Using the unnamed code with LDA, the elastic constant C33, lattice parameter a, Young's modulus and density were calculated for each of 12 crystals of space group P3m1, and the table records the results.

| crystal | C33 (GPa) | a (Å) | Young's modulus (GPa) | density (g/cm³) |
|---|---|---|---|---|
| Hg6TeSe3S2 | 91 | 4.27 | 40.1 | 8.188 |
| Cd6TeSe3S2 | 91 | 4.23 | 43.0 | 5.678 |
| Mg5CdSe6 | 75 | 4.19 | 41.5 | 3.824 |
| Zn5CdSe6 | 131 | 3.97 | 71.2 | 5.631 |
| Zn6TeSe3S2 | 139 | 3.92 | 80.9 | 5.307 |
| Al2AsP | 160 | 3.91 | 112.3 | 3.139 |
| Zn5CdS5O | 165 | 3.70 | 59.0 | 4.710 |
| CaZnO2 | 133 | 3.45 | 64.2 | 4.128 |
| InAlN2 | 330 | 3.29 | 197.6 | 5.604 |
| Ga2InN3 | 362 | 3.26 | 216.8 | 6.645 |
| ScGa2N3 | 311 | 3.24 | 194.2 | 5.246 |
| MgZnO2 | 182 | 3.22 | 121.1 | 4.437 |

In this set, the Young's modulus ranged from 40.1 GPa for Hg6TeSe3S2 to 216.8 GPa for Ga2InN3. Crystals with a higher Young's modulus mostly had a higher elastic constant C33 as well, though the tendency was not strict. For Zn5CdSe6 compared with Zn5CdS5O, the tendency was reversed. The Young's modulus was 71.2 GPa against 59.0 GPa, while the elastic constant C33 was 131 GPa against 165 GPa, so Zn5CdSe6 had the higher Young's modulus and still the lower elastic constant C33. The 3 crystals that contain nitrogen had a mean Young's modulus of 202.9 GPa, against 70.4 GPa for the rest. The values Zn6TeSe3S2 80.9 GPa, Cd6TeSe3S2 43.0 GPa, Hg6TeSe3S2 40.1 GPa showed the Young's modulus falling at each step as one element was taken further down its group.